For 9 crystals of space group C2/c I calculated the net spin moment per atom outside the frozen 4f shells and lattice parameter b with PBE+U, running the calculations in VASP. The results are in the table that follows.

| crystal | net moment per atom, without frozen 4f (μB) | b (Å) |
|---|---|---|
| NdEuC5 | 1.038 | 7.385 |
| SmVPb2O6 | 0.000 | 5.715 |
| LiTmV2O6 | 0.200 | 8.409 |
| Pr3Gd2Ni2 | 2.190 | 6.512 |
| SrPr2Mn3O9 | 0.733 | 5.593 |
| Nd3Eu2Ni2 | 2.159 | 6.613 |
| Sr2NdMn3O9 | 0.667 | 5.517 |
| Sr2PrMn3O9 | 0.667 | 5.538 |
| NdVPb2O6 | 0.000 | 5.690 |

If I sort the crystals by lattice parameter b, the net spin moments per atom outside the frozen 4f shells show no clear pattern along the list.

Not all of these crystals are known to be makeable, and calculations of this kind cannot settle that. Some exist only on paper.